This table brings together 11 crystals that contain ruthenium and their Fermi velocity and formation energy. The numbers come from LDA calculations run in Quantum ESPRESSO. The mean atomic mass is included for reference and follows from the formula alone.

\begin{tabular}{lrrr}
\hline
crystal & mean Fermi velocity (×10⁵ m/s) & formation energy (eV/atom) & mean atomic mass (u) \\
\hline
LiGa2Ru (Heusler) & 7.3 & -0.3726 & 61.9 \\
Al2CuRu (P4/mmm) & 6.5 & -0.5167 & 54.6 \\
IrRu (P-3m1) & 5.5 & -0.0225 & 146.6 \\
Ru3Mo (P-6m2) & 4.9 & 0.0425 & 99.8 \\
RuMo (P-3m1) & 4.5 & 0.1174 & 98.5 \\
RuWN2 (P3m1) & 3.8 & -0.1454 & 78.2 \\
NiRu (C2/m) & 3.4 & 0.1007 & 79.9 \\
AuRu (WC type) & 3.4 & 0.5159 & 149.0 \\
NiPtRu2 (P-6m2) & 3.2 & 0.1632 & 114.0 \\
GaRu3 (Cu3Au type) & 2.9 & 0.1744 & 93.2 \\
TiAgIrRu (P3m1) & 2.6 & 0.0637 & 112.3 \\
\hline
\end{tabular}

If you sort the crystals by Fermi velocity, the formation energy generally falls as you go, if not at every single step. AuRu goes against this: its Fermi velocity is higher than that of TiAgIrRu (3.4 ×10⁵ m/s against 2.6 ×10⁵ m/s), yet its formation energy is higher (0.5159 eV/atom against 0.0637 eV/atom). Looking down the formation energy column, the largest value belongs to AuRu (0.5159 eV/atom) and the smallest to Al2CuRu (-0.5167 eV/atom).